Calculated mean nearest-neighbour distance and surface energy of films with (100) faces that contain silicon

I calculated mean nearest-neighbour distance and surface energy for 12 films with (100) faces that contain silicon with PET-MAD-S 1.6, using UPET. The results are collected in the table below.

\begin{tabular}{lrrrr}
\hline
crystal & crystal structure & film & mean nearest-neighbour distance (Å) & surface energy (J/m²) \\
\hline
PtSi(100) & Pnma & 5.6 Å & 2.3665 & 1.49 \\
W2MoSi6(100) & C2/m & 5.9 Å & 2.4292 & 2.56 \\
Mg6SiGeSn(100) & Imm2 & 4.6 Å & 2.6921 & 0.74 \\
LaPd2Si2(100) & I4/mmm & 4.3 Å & 2.5184 & 1.39 \\
MoSiGe(100) & I4mm & 6.6 Å & 2.5675 & 2.36 \\
TiSi(100) & Cmmm & 12.7 Å & 2.6044 & 1.73 \\
MgSiN2(100) & Pna2\_1 & 10.6 Å & 1.7765 & 2.05 \\
NbMoSi4(100) & Cmmm & 6.9 Å & 2.5829 & 2.14 \\
Ti2Si3Ge(100) & C2 & 4.2 Å & 2.4755 & 1.46 \\
Si2GeC(100) & P-4m2 & 15.6 Å & 2.0532 & 0.80 \\
PdPtSi2(100) & Pmn2\_1 & 3.5 Å & 2.4073 & 1.28 \\
HfSi(100) & Pnma & 10.2 Å & 2.5398 & 2.75 \\
\hline
\end{tabular}

I see no clear relation between the mean nearest-neighbour distance and the surface energy in this table.